# Young's modulus and volume per atom for crystals that contain oxygen

Calculated Young's modulus and volume per atom of 16 crystals that contain oxygen are given below. Method: PBEsol. Program: VASP 6.6.1.

\begin{tabular}{lrr}
\hline
crystal & Young's modulus (GPa) & volume per atom (Å³) \\
\hline
BaCaAlRuO6 (F-43m) & 255.93 & 11.47 \\
AlInCu2O4 (P-3m1) & 130.37 & 11.76 \\
KAuO2 (P2\_1/c) & 63.75 & 15.96 \\
Al3GaAg4O8 (R-3m) & 160.68 & 11.20 \\
SnSO (Imma) & 94.09 & 18.46 \\
YbYAl2O6 (P-3m1) & 236.87 & 11.43 \\
Ba2HfTiO6 (Amm2) & 234.91 & 13.70 \\
ZrSi2SnO8 (I-4m2) & 247.36 & 10.85 \\
MgZrTiO5 (Cmc2\_1) & 171.11 & 12.34 \\
Mg3CdO4 (P-43m) & 100.72 & 12.90 \\
TaNbO4 (Pmmm) & 272.67 & 11.67 \\
LiNbO3 (P4/mbm) & 245.64 & 11.22 \\
SiGe2SnO8 (P2) & 310.32 & 9.50 \\
CaWO3 (cubic perovskite) & 139.00 & 12.19 \\
Ba2ZrNbO6 (P4/mmm) & 244.11 & 14.16 \\
PbO2 (Pbcn) & 110.12 & 13.73 \\
\hline
\end{tabular}

Young's modulus: maximum 310.32 GPa (SiGe2SnO8), minimum 63.75 GPa (KAuO2). Crystals with a larger volume per atom mostly have a lower Young's modulus. The tendency does not hold for Ba2ZrNbO6 and AlInCu2O4. Although the volume per atom of Ba2ZrNbO6 (14.16 Å³) is larger than that of AlInCu2O4 (11.76 Å³), its Young's modulus (244.11 GPa) is higher than that of AlInCu2O4 (130.37 GPa). A further exception is TaNbO4. Its volume per atom of 11.67 Å³ is larger than that of Al3GaAg4O8 (11.20 Å³), but its Young's modulus of 272.67 GPa is higher than the 160.68 GPa of Al3GaAg4O8. Crystals that contain niobium (3 of them) average 254.14 GPa in Young's modulus. The remaining crystals average 173.48 GPa.